Calculated values of change in volume per atom, distance to the site's neighbours and substitution energy for point defects in crystals that contain yttrium

The following table gives calculated values of the change in volume per atom, distance to the site's neighbours and substitution energy for 7 point defects in crystals that contain yttrium. All calculations were carried out with PBE in VASP 6.6.1.

```
crystal,crystal structure,defect,change in volume (%),mean distance to neighbours (Å),substitution energy (eV)
La4Y2O9,P3m1,"Ba-doped, cell of 45 atoms",1.18,2.547,4.2
YB2,P6/mmm,"N-doped, −1% biaxial strain in the (0001) plane, cell of 24 atoms",-0.34,1.992,0.2
La3Y,P6_3/mmc,"Sr-doped, cell of 24 atoms",1.77,3.841,0.4
YPtSb,half-Heusler,"As-doped, cell of 24 atoms",-0.85,2.860,0.4
YAl2,cubic Laves,"Ga-doped, cell of 24 atoms",-0.25,2.792,-0.1
KYC4,C2/m,"Ca-doped, cell of 36 atoms",1.11,2.664,2.7
YSc5N6,P2/m,"C-doped, cell of 24 atoms",0.96,2.306,3.7
```

The distance to the site's neighbours ranged from 1.992 Å for N-doped YB2 to 3.841 Å for Sr-doped La3Y. In this table, knowing the distance to the site's neighbours of a crystal said little about its substitution energy.